### Table of minimum direct gap and electron affinity for films with (101) faces

Calculations with PBE0@PBE in GPAW 26.7.0 give the minimum direct gap and electron affinity of the 6 films with (101) faces listed below. All calculations start from structures that had been relaxed with PBE.

| crystal | crystal structure | film | minimum direct gap (eV) | electron affinity (eV) |
|---|---|---|---|---|
| CaCdF4(101) | P4/mmm | 12.7 Å | 7.097 | 3.10 |
| HfSnO4(101) | I4_1/amd | 9.7 Å | 4.370 | 3.71 |
| MgZnO2(101) | I4_1/amd | 7.7 Å | 4.288 | 3.43 |
| NaGaSe2(101) | I4/mcm | 7.4 Å | 3.527 | 2.91 |
| Bi2SeO2(101) | I4/mmm | 11.2 Å | 2.925 | 2.78 |
| PtS(101) | P4_2/mmc | 18.3 Å | 2.107 | 4.64 |

For these crystals, the minimum direct gap and the electron affinity appear unrelated. Of all entries, PtS(101) shows the largest electron affinity and Bi2SeO2(101) the smallest electron affinity.